## Values of band gap, transverse speed of sound and bulk modulus in a set of crystals that contain bismuth

The table lists the band gap, transverse speed of sound and bulk modulus of 10 crystals that contain bismuth, calculated with PBE in the unnamed plane-wave code.

<table>
<tr><th>crystal</th><th>band gap (eV)</th><th>transverse speed of sound (km/s)</th><th>bulk modulus (GPa)</th></tr>
<tr><td>Na2LiBi3S6 (C2/m)</td><td>1.43</td><td>2.12</td><td>41</td></tr>
<tr><td>In2Ag3BiO6 (C2/m)</td><td>1.78</td><td>1.94</td><td>100</td></tr>
<tr><td>KBiS2 (R-3m)</td><td>1.44</td><td>2.22</td><td>38</td></tr>
<tr><td>YScAlBiO6 (R3)</td><td>2.65</td><td>3.21</td><td>146</td></tr>
<tr><td>Ba2Cd2BiAsF2 (P4mm)</td><td>0.48</td><td>1.74</td><td>39</td></tr>
<tr><td>TlBiTe2 (R-3m)</td><td>0.41</td><td>1.50</td><td>28</td></tr>
<tr><td>KBa4Bi3O (I4/mcm)</td><td>0.77</td><td>1.61</td><td>23</td></tr>
<tr><td>LiTi2BiO6 (P4/mmm)</td><td>2.02</td><td>3.59</td><td>178</td></tr>
<tr><td>LiSn2BiO6 (P4/mmm)</td><td>1.60</td><td>3.15</td><td>147</td></tr>
<tr><td>La4BiSb3 (Pm-3m)</td><td>0.00</td><td>2.06</td><td>51</td></tr>
</table>

La4BiSb3 sits at the bottom of the band gap range with 0.00 eV, and YScAlBiO6 at the top with 2.65 eV. Crystals with a larger band gap tend to have a higher transverse speed of sound as well. KBa4Bi3O runs against this trend: its band gap is larger than that of La4BiSb3 (0.77 eV against 0.00 eV), yet its transverse speed of sound is lower (1.61 km/s against 2.06 km/s).